## Calculated formation energy, mean nearest-neighbour distance and density for crystals that contain zinc

This entry covers 12 crystals that contain zinc. Their formation energy, mean nearest-neighbour distance and density come from PBEsol calculations run in VASP 6.6.1.

```
crystal        structure  formation energy (eV/atom)  mean nearest-neighbour distance (Å)  density (g/cm³)
MgZn3O4               Pm                      -1.798                                 1.97              5.0
Zn4CuAs3           P-6m2                       0.116                                 2.59              6.5
NaScZn4P4           P2/m                      -0.527                                 2.44              4.3
Zn4Pb4Te5S3         P3m1                      -0.303                                 2.66              6.1
Sr3Zn6Sb5As         P31m                      -0.489                                 2.74              5.8
ZnCdHgTe3           Imm2                      -0.295                                 2.73              6.6
Zn4Se3O               Cm                      -0.745                                 2.21              5.5
ZnPt           NiAs type                      -0.214                                 2.55             13.1
K2Zn6O7         P4_2/mnm                      -1.462                                 2.04              5.0
MgZn3S4           Pmn2_1                      -0.957                                 2.33              3.6
Zn4Si2GeSnO12         R3                      -1.910                                 1.89              5.9
Zn3Hg3TeSe5         P31m                      -0.372                                 2.52              6.9
```

Of all the crystals listed, ZnPt comes out with the highest density (13.1 g/cm³), while MgZn3S4 has the lowest (3.6 g/cm³). In general, where the formation energy is higher, the density is higher too, with some exceptions. NaScZn4P4 and Zn4Si2GeSnO12 go against this: NaScZn4P4 has a formation energy of -0.527 eV/atom and Zn4Si2GeSnO12 one of -1.910 eV/atom, but the density is 4.3 g/cm³ for NaScZn4P4 and 5.9 g/cm³ for Zn4Si2GeSnO12, so that of NaScZn4P4 is lower. Keep in mind that these calculations say nothing about whether each crystal can be made. Some are known only from calculations.